## Crystals of two elements: maximum atomic spin moment, degree of spin polarisation near the Fermi level, density and density of states near the Fermi level

The calculations used PBE as implemented in VASP 6.6.1. They were carried out for 11 crystals of two elements. The table gives the resulting maximum atomic spin moment, degree of spin polarisation near the Fermi level, density and density of states near the Fermi level.

```
crystal  structure  max. spin moment of an atom (μB)  degree of spin polarisation (%)  density (g/cm³)  DOS within 0.2 eV of the Fermi level (states/eV per atom)
Mn3Sn       I4/mmm                             3.267                             67.2              8.2                                                       0.60
FeCo2       I4/mmm                             2.577                             55.4              8.6                                                       0.79
ErH2      fluorite                             2.479                             90.2              7.9                                                       2.35
PrP      rock salt                             1.855                             97.4              5.7                                                       3.10
TmN      rock salt                             1.715                             93.0             10.8                                                       3.50
Co5Cu3       P-6m2                             1.658                             60.8              8.9                                                       0.83
Co5Cu        P-3m1                             1.655                             70.1              9.0                                                       1.06
Co2Cu         C2/m                             1.594                             62.4              8.9                                                       0.87
CoIr2    CdI2 type                             1.511                             17.6             18.2                                                       1.13
Ni5Pt         P2/m                             0.716                             74.6             11.4                                                       1.67
Ag3Ir         Pnnm                             0.520                              8.4             12.8                                                       0.56
```

The maximum atomic spin moment ranges from 0.520 μB for Ag3Ir to 3.267 μB for Mn3Sn. The table shows a tendency. A higher density usually comes with a smaller maximum atomic spin moment. TmN does not fit this pattern when set beside Co2Cu. Its density is higher, 10.8 g/cm³ against 8.9 g/cm³. Its maximum atomic spin moment is larger, 1.715 μB against 1.594 μB. A further counterexample is Mn3Sn compared with PrP. The density of Mn3Sn is 8.2 g/cm³. The density of PrP is 5.7 g/cm³. Even so, the maximum atomic spin moment of Mn3Sn is larger: 3.267 μB for Mn3Sn against 1.855 μB for PrP.